**Calculated work function and density of states near the Fermi level: films with (11-20) faces**

Calculations with v2-sregTM in VASP 6.6.1 gave work function and density of states near the Fermi level for 8 films with (11-20) faces. The table collects the results. Relaxation of the structures was done separately, with r2SCAN.

```
crystal          crystal structure    film  work function (eV)  DOS within 0.2 eV of the Fermi level (states/eV per atom)
BaAgF6(11-20)                 R-3m   3.8 Å               7.463                                                       0.31
AgPtBi2(11-20)               P-3m1   8.9 Å               4.336                                                       0.48
BaRu2O6(11-20)               P-31m  10.6 Å               4.959                                                       0.51
ScAuSi(11-20)                P-6m2   8.4 Å               4.316                                                       0.55
TiV2C2(11-20)                 R-3m  10.3 Å               3.632                                                       0.60
Ti3Al2Mo(11-20)              P-3m1   8.9 Å               4.642                                                       0.98
TiSe(11-20)              NiAs type   5.0 Å               3.946                                                       1.00
SrZrPI(11-20)                  R3m   4.0 Å               2.722                                                       1.03
```

The work function and the density of states near the Fermi level tend to move in opposite directions in this table. One exception is Ti3Al2Mo(11-20). Its work function of 4.642 eV exceeds the 4.316 eV of ScAuSi(11-20). Its density of states near the Fermi level, 0.98 states/eV per atom, is nevertheless higher than the 0.55 states/eV per atom of ScAuSi(11-20). Crystals that contain titanium number 3. Their density of states near the Fermi level averages 0.86 states/eV per atom. The rest average 0.58 states/eV per atom.